## The elastic constant C33 and maximum zone-centre phonon frequency without LO shift of crystals that contain gallium from calculation

We calculated the elastic constant C33 and maximum zone-centre phonon frequency without LO shift of 8 crystals that contain gallium with PBEsol in CP2K and list the results below.

| crystal | C33 (GPa) | max. phonon at Γ, no LO shift (cm⁻¹) |
|---|---|---|
| GaN (wurtzite) | 375 | 673.7 |
| ScGaAsP (R3m) | 118 | 334.5 |
| YAlGa2N4 (P-42m) | 202 | 683.2 |
| AlGa4As5 (I-4) | 106 | 342.8 |
| AlGaIn2Sb4 (P3m1) | 95 | 306.2 |
| AlGaS3 (R-3) | 166 | 394.7 |
| GaAlSb2 (R3m) | 98 | 310.7 |
| GaBAsP (R3m) | 244 | 712.5 |

Crystals with a higher elastic constant C33 tend to have a higher maximum zone-centre phonon frequency without LO shift as well. GaN is an exception: its elastic constant C33 is higher than that of YAlGa2N4 (375 GPa against 202 GPa), yet its maximum zone-centre phonon frequency without LO shift is lower (673.7 cm⁻¹ against 683.2 cm⁻¹). No crystal in the table exceeds GaN in elastic constant C33, at 375 GPa, and none falls below AlGaIn2Sb4, at 95 GPa. A mean elastic constant C33 of 133 GPa is found for the 5 crystals that contain aluminium, compared with 246 GPa for all others.